This table gives Young's modulus, minimum optical phonon frequency, density and formation energy for 13 crystals that contain iridium. None of these values are measured. They come from PET-OMat-S calculations carried out in UPET.

```
crystal              Young's modulus (GPa)  min. optical phonon at Γ (cm⁻¹)  density (g/cm³)  formation energy (eV/atom)
Ni3Ir3Si2Ge (P-6)                      193                             71.1           12.749                     −0.4158
Ti2NiIrGe2 (Pmn2_1)                    187                             70.3            9.187                     −0.6824
AuIrTe2 (R-3m)                          67                             56.4            9.603                     −0.1792
Pt2RhIr (P3m1)                         217                             49.1           18.986                      0.0226
NiIrRuSi6 (Imm2)                       109                             91.7            6.505                     −0.3967
Pt2Ir2Si3Ge (Pm)                       199                             54.8           12.651                     −0.6382
Ni3IrSi4 (R3)                          136                            109.6            8.306                     −0.4463
V2Ir9W (R3m)                           499                             94.3           19.492                     −0.4632
CrIr3Si4 (R3)                          127                             83.6           11.294                     −0.4792
MnGa2Ir (P4/mmm)                       135                             91.7           11.388                     −0.2309
Mn3PtIrMo3 (Pm)                        274                             86.8           12.779                     −0.1129
PtIrMo6 (Pm-3)                         212                             93.0           12.854                     −0.1174
Fe2Ni4PdIr (Pmmm)                      236                            112.9           10.953                     −0.0162
```

The density ranges from 6.505 g/cm³ for NiIrRuSi6 to 19.492 g/cm³ for V2Ir9W. Crystals with a higher density mostly have a higher Young's modulus as well, though this is a tendency and not a strict rule.

Ni3Ir3Si2Ge and Fe2Ni4PdIr go against this trend. Ni3Ir3Si2Ge has the higher density of the two (12.749 g/cm³ against 10.953 g/cm³), yet its Young's modulus (193 GPa) is lower than that of Fe2Ni4PdIr (236 GPa). Likewise, CrIr3Si4 has a higher density than Ti2NiIrGe2 (11.294 g/cm³ and 9.187 g/cm³), but its Young's modulus is lower than that of Ti2NiIrGe2: 127 GPa for CrIr3Si4 compared with 187 GPa for Ti2NiIrGe2. Averaged over the 5 crystals that contain nickel, the density is 9.540 g/cm³. For the remaining crystals the mean is 13.631 g/cm³.